**Mean nearest-neighbour distance, density and density of states near the Fermi level of crystals that contain hafnium, a worked exercise**

Consider the following 9 crystals that contain hafnium. Their mean nearest-neighbour distance, density and density of states near the Fermi level were calculated using VASP 6.6.1 at the MS-PBEl level, and the results are given in the table. The mean atomic mass is simply worked out from the formula, and so stands apart from the calculated values.

| crystal | mean nearest-neighbour distance (Å) | mean atomic mass (u) | density (g/cm³) | DOS within 0.2 eV of the Fermi level (states/eV per atom) |
|---|---|---|---|---|
| HfN (NiAs type) | 2.2597 | 96.25 | 13.880 | 0.253 |
| Hf3N2 (R-3m) | 2.2619 | 112.70 | 13.605 | 0.286 |
| Hf2GaC (R-3m) | 2.4239 | 109.68 | 11.363 | 0.259 |
| ZrHfN2 (P-6m2) | 2.2710 | 74.43 | 10.472 | 0.261 |
| HfTiMo2N2 (Pm) | 2.1134 | 74.38 | 9.706 | 0.430 |
| HfTiCN (R3m) | 2.2038 | 63.09 | 9.540 | 0.286 |
| HfNb2MoC4 (C2/m) | 2.2116 | 63.54 | 9.396 | 0.410 |
| Hf2AlSi2 (Immm) | 2.5563 | 88.03 | 8.792 | 0.393 |
| HfNi2Si2 (I4/mmm) | 2.3713 | 70.41 | 8.772 | 0.501 |

The density is highest for HfN (13.880 g/cm³) and lowest for HfNi2Si2 (8.772 g/cm³). The density of states near the Fermi level and the density broadly move in opposite directions: the crystals with a higher density of states near the Fermi level are, for the most part, those with a lower density.

Compare HfTiMo2N2 with Hf2AlSi2. The density of states near the Fermi level of HfTiMo2N2 is higher (0.430 states/eV per atom against 0.393 states/eV per atom), while its density is higher (9.706 g/cm³ against 8.792 g/cm³). The 5 crystals that contain nitrogen have a mean density of 11.441 g/cm³, while the others average 9.581 g/cm³.